Ionisation energy, minimum direct gap and mean nearest-neighbour distance of films with (11-20) faces that contain arsenic

The table lists the ionisation energy, minimum direct gap and mean nearest-neighbour distance of 10 films with (11-20) faces that contain arsenic, calculated with PBEsol in the unnamed code.

```json
[
  {"crystal": "Al2Ga3As5(11-20)", "crystal structure": "R3m", "film": "4.0 Å", "ionisation energy (eV)": 5.4, "minimum direct gap (eV)": 1.8, "mean nearest-neighbour distance (Å)": 2.3947},
  {"crystal": "Al3InBAs5(11-20)", "crystal structure": "R3m", "film": "3.9 Å", "ionisation energy (eV)": 5.3, "minimum direct gap (eV)": 1.6, "mean nearest-neighbour distance (Å)": 2.2997},
  {"crystal": "Ga2BSbAs2(11-20)", "crystal structure": "P3m1", "film": "3.9 Å", "ionisation energy (eV)": 5.1, "minimum direct gap (eV)": 1.4, "mean nearest-neighbour distance (Å)": 2.2324},
  {"crystal": "Al2GaAs3(11-20)", "crystal structure": "P3m1", "film": "8.0 Å", "ionisation energy (eV)": 5.3, "minimum direct gap (eV)": 1.3, "mean nearest-neighbour distance (Å)": 2.4343},
  {"crystal": "SrMg2As2(11-20)", "crystal structure": "P-3m1", "film": "13.2 Å", "ionisation energy (eV)": 4.3, "minimum direct gap (eV)": 1.2, "mean nearest-neighbour distance (Å)": 2.7293},
  {"crystal": "In5Sb2AsP2(11-20)", "crystal structure": "R3m", "film": "8.7 Å", "ionisation energy (eV)": 4.9, "minimum direct gap (eV)": 0.9, "mean nearest-neighbour distance (Å)": 2.6152},
  {"crystal": "Ga2InSb2As(11-20)", "crystal structure": "P3m1", "film": "8.6 Å", "ionisation energy (eV)": 4.7, "minimum direct gap (eV)": 0.8, "mean nearest-neighbour distance (Å)": 2.5850},
  {"crystal": "AlGaAsN(11-20)", "crystal structure": "P3m1", "film": "8.8 Å", "ionisation energy (eV)": 4.6, "minimum direct gap (eV)": 0.5, "mean nearest-neighbour distance (Å)": 2.0283},
  {"crystal": "SrZnCdAs2(11-20)", "crystal structure": "P3m1", "film": "6.5 Å", "ionisation energy (eV)": 3.9, "minimum direct gap (eV)": 0.4, "mean nearest-neighbour distance (Å)": 2.6265},
  {"crystal": "GaAlAs2(11-20)", "crystal structure": "R3m", "film": "6.0 Å", "ionisation energy (eV)": 5.2, "minimum direct gap (eV)": 0.4, "mean nearest-neighbour distance (Å)": 2.4415}
]
```

A larger minimum direct gap generally goes with a higher ionisation energy, although not in every case. SrMg2As2(11-20) and GaAlAs2(11-20) run against this tendency. SrMg2As2(11-20) has the larger minimum direct gap of the two (1.2 eV against 0.4 eV), yet its ionisation energy is lower (4.3 eV against 5.2 eV).